**Minimum direct gaps for crystals of three elements**

For 13 crystals of three elements, GPAW calculations at the PBE level give the minimum direct gaps shown below. The mean atomic mass is not a calculated result. It follows from the formula.

| crystal | structure | mean atomic mass (u) | minimum direct gap (eV) |
|---|---|---|---|
| B6Sb5N | P31m | 57.31 | 0.612 |
| Al3SbAs2 | Cm | 58.76 | 0.641 |
| RuTeSe | Pmn2_1 | 102.55 | 0.845 |
| Ga2InP3 | I-4m2 | 57.86 | 0.956 |
| ZnGa2Se4 | I-42m | 74.39 | 1.022 |
| Ge2SnS3 | Cm | 60.02 | 1.177 |
| ZrMoO5 | Pm | 38.17 | 1.236 |
| GaInO3 | P6_3/mmc | 46.51 | 1.440 |
| PbPSe3 | P2_1/c | 95.02 | 1.824 |
| Ca3PCl3 | Pm-3m | 36.79 | 1.905 |
| Mg3ZnO4 | Imm2 | 25.29 | 2.735 |
| SiGeO4 | Pnc2 | 27.45 | 2.820 |
| ScAl3O6 | R3 | 22.19 | 5.171 |

The largest minimum direct gap belongs to ScAl3O6 (5.171 eV), the smallest to B6Sb5N (0.612 eV). A larger minimum direct gap tends to go with a lower mean atomic mass.

PbPSe3 and B6Sb5N break the pattern. The minimum direct gap of PbPSe3 is larger (1.824 eV against 0.612 eV), but its mean atomic mass is higher (95.02 u against 57.31 u). The 5 crystals that contain oxygen have a mean minimum direct gap of 2.680 eV. The others average 1.123 eV.